Band gap, ionisation energy and electron affinity of films that contain arsenic

The table lists band gap, ionisation energy and electron affinity for 16 films that contain arsenic, all calculated with LDA in SIESTA. All crystal structures had first been relaxed with PBEsol.

```
crystal             crystal structure    film  band gap (eV)  ionisation energy (eV)  electron affinity (eV)
Al2AsP(11-20)                     R3m   5.9 Å            0.2                   5.430                    5.20
GaAlAs2(11-20)                    R3m   6.0 Å            0.2                   5.325                    5.08
In3Sb2As(11-20)                  P3m1   6.8 Å            0.3                   4.823                    4.57
AlBAsN(11-20)                     R3m   4.9 Å            0.3                   5.021                    4.72
InBAs2(11-20)                     R3m   7.6 Å            0.5                   4.957                    4.48
Ga4InAs5(100)                     I-4  13.7 Å            0.7                   5.080                    4.34
In3SbAs2(11-20)                  P3m1   8.8 Å            0.8                   4.888                    4.08
BaSrZnAs2(11-20)                 P3m1   8.7 Å            0.9                   3.552                    2.70
Al3In2SbAs4(11-20)                R3m   8.4 Å            1.1                   5.223                    4.16
AlGaInAs3(11-20)                 P3m1   8.2 Å            1.1                   5.212                    4.11
B2SbAs(11-20)                     R3m   3.5 Å            1.1                   5.338                    4.22
In2AsP(11-20)                     R3m   8.5 Å            1.1                   5.154                    4.03
Ga2AsCl(100)                   Pmn2_1   8.0 Å            1.2                   5.384                    4.16
Al3In2AsP4(11-20)                 R3m   8.0 Å            1.3                   5.526                    4.22
Ga3AsN2(100)                     Imm2   6.9 Å            1.3                   5.431                    4.11
Al5As4P(100)                    I-4m2   4.0 Å            1.9                   5.683                    3.73
```

In crystals whose electron affinity is larger, the band gap is mostly smaller. Compare Al3In2AsP4(11-20) with BaSrZnAs2(11-20): Al3In2AsP4(11-20) has the larger electron affinity (4.22 eV against 2.70 eV) but the larger band gap (1.3 eV against 0.9 eV).